**The Poisson's ratio, density, longitudinal speed of sound and shear modulus of selected crystals of space group P3m1 that contain phosphorus, as calculated**

This data set lists the Poisson's ratio, density, longitudinal speed of sound and shear modulus of 10 crystals of space group P3m1 that contain phosphorus, all calculated with SevenNet-l3i5 in SevenNet.

```
crystal,Poisson's ratio,density (g/cm³),longitudinal speed of sound (km/s),shear modulus (GPa)
Al3AsP2,0.297,2.79,6.9,37.90
Al6As5P,0.294,3.41,5.7,32.63
Al8As7P,0.298,3.46,5.7,31.85
AlGa3In2P6,0.262,3.99,5.3,35.67
MgSnP2,0.310,3.30,4.9,21.35
Ga6As5P,0.286,4.91,4.6,30.97
In3AsP2,0.275,4.85,4.4,29.19
In3AsPN,0.312,5.44,4.2,26.53
In6As5P,0.300,5.20,3.9,22.96
In2SbP,0.311,5.02,3.7,18.55
```

- The Poisson's ratio is highest for In3AsPN, with 0.312, and lowest for AlGa3In2P6, with 0.262.
- A higher Poisson's ratio mostly goes together with a lower shear modulus in this set, with some exceptions.
- Set against In3AsP2, Al3AsP2 breaks the pattern: with 0.297 its Poisson's ratio is higher than the 0.275 of In3AsP2, but with 37.90 GPa its shear modulus is higher than the 29.19 GPa of In3AsP2.
- The Poisson's ratio follows no single direction through the series Al6As5P 0.294, Ga6As5P 0.286, In6As5P 0.300, in which only one element changes, going down its group.
- Although the Poisson's ratio of In3AsPN is close to that of In2SbP, at 0.312 compared with 0.311, the two crystals have clearly different shear moduli, 26.53 GPa for In3AsPN and 18.55 GPa for In2SbP.